**Calculated maximum gap near the Fermi level and distance to the site's neighbours for point defects in crystals that contain tellurium**

Using VASP with PBE+D3(BJ), we calculated the maximum gap near the Fermi level and distance to the site's neighbours for 7 point defects in crystals that contain tellurium. The table shows what came out.

| crystal | crystal structure | defect | max. gap near the Fermi level (eV) | mean distance to neighbours (Å) |
|---|---|---|---|---|
| W4TeS7 | P3m1 | P-doped, cell of 36 atoms | 0.6 | 2.4290 |
| Mo2TeSe3 | P3m1 | As-doped, −3% biaxial strain in the (0001) plane, cell of 24 atoms | 0.5 | 2.5275 |
| Mo3TeSe4S | Cm | I-doped, cell of 27 atoms | 0.7 | 2.7129 |
| MoTeSe | P-6m2 | Sb-doped, cell of 24 atoms | 0.3 | 2.7754 |
| Sb4Te3Se3 | P-1 | Cl-doped, cell of 30 atoms | 0.2 | 3.1321 |
| Sb2TeSe2 | R3m | 14.3% I, −1% biaxial strain in the (0001) plane | 0.4 | 3.1588 |
| BiSbTe2Se | Pm | 25% I | 0.3 | 3.4452 |

Crystals with a larger maximum gap near the Fermi level mostly have a smaller distance to the site's neighbours. Not every pair fits. Sb2TeSe2 with 14.3% I has a maximum gap near the Fermi level of 0.4 eV and Sb-doped MoTeSe one of 0.3 eV, so the maximum gap near the Fermi level of Sb2TeSe2 with 14.3% I is larger, but the distance to the site's neighbours of Sb2TeSe2 with 14.3% I is larger: 3.1588 Å, compared with 2.7754 Å for Sb-doped MoTeSe.